Debye temperature and longitudinal speed of sound of crystals that contain platinum

The table below has 17 crystals that contain platinum in it. The columns are Debye temperature and longitudinal speed of sound. None of it is measured. It all comes from LDA runs in SIESTA 5.4.2.

```
crystal                elastic Debye temperature (K)  longitudinal speed of sound (km/s)
PtPb2 (P-3m1)                                 122.15                                2.46
PtPb2 (fluorite)                              124.32                                2.86
NiPtTe2 (R3m)                                 191.87                                3.25
PtTe2 (CdI2 type)                             217.23                                3.45
In4Pt (Im-3m)                                 210.07                                3.61
Pt2NCl (P-4m2)                                160.78                                3.87
YPtBi (half-Heusler)                          237.15                                3.88
LiAlPtSn (F-43m)                              201.96                                3.93
CoPtGe2 (P2_1)                                226.25                                4.04
LiMgPtSn (F-43m)                              306.77                                4.37
PdPt3 (Cu3Au type)                            270.81                                4.52
Li2AlPt (F-43m)                               340.21                                4.58
Al2Pt (antifluorite)                          293.13                                4.81
ZrPtGe (half-Heusler)                         313.12                                4.97
PtW3 (Cu3Au type)                             352.49                                5.11
Ni3Pt (Cu3Au type)                            420.01                                5.50
AlPtMo6 (Pm-3)                                456.91                                6.35
```

Now compare the longitudinal speed of sound with the Debye temperature. A higher longitudinal speed of sound mostly comes with a higher Debye temperature. But look at Pt2NCl and PtTe2. Pt2NCl has the higher longitudinal speed of sound, 3.87 km/s against 3.45 km/s. Yet its Debye temperature is lower: 160.78 K against 217.23 K.